Each of the 9 sheets that contain magnesium in the table was calculated with PBE+D3(BJ) in VASP 6.6.1, and the columns give the minimum direct gap, electron affinity, ionisation energy and effective electron mass that came out.

| crystal | form | minimum direct gap (eV) | electron affinity (eV) | ionisation energy (eV) | electron mass (mₑ) |
|---|---|---|---|---|---|
| Mg2ZnCl6 | 2 layers | 5.01 | 3.08 | 8.0 | 0.578 |
| MgZnCl4 | 3 layers | 4.41 | 3.53 | 7.9 | 0.427 |
| MgCd2Cl6 | single layer | 4.20 | 3.83 | 8.0 | 0.493 |
| MgH2O2 | 5 layers | 3.37 | 1.03 | 4.4 | 0.832 |
| MgCdH4O4 | single layer | 2.64 | 1.66 | 4.2 | 0.530 |
| Mg4H2O5 | single layer | 2.63 | 1.01 | 3.6 | 0.854 |
| MgAl2S4 | 2 layers | 2.25 | 3.24 | 5.3 | 0.367 |
| MgHgI4 | 2 layers | 1.77 | 4.38 | 6.1 | 0.367 |
| MgIn2Se4 | single layer | 0.84 | 4.46 | 5.3 | 0.163 |

The electron affinity and the effective electron mass broadly run against each other here. Where the electron affinity is larger, the effective electron mass is mostly smaller. An example that breaks the trend is MgCd2Cl6, which has a larger electron affinity than MgAl2S4 (3.83 eV and 3.24 eV) but an effective electron mass that is larger (0.493 mₑ and 0.367 mₑ).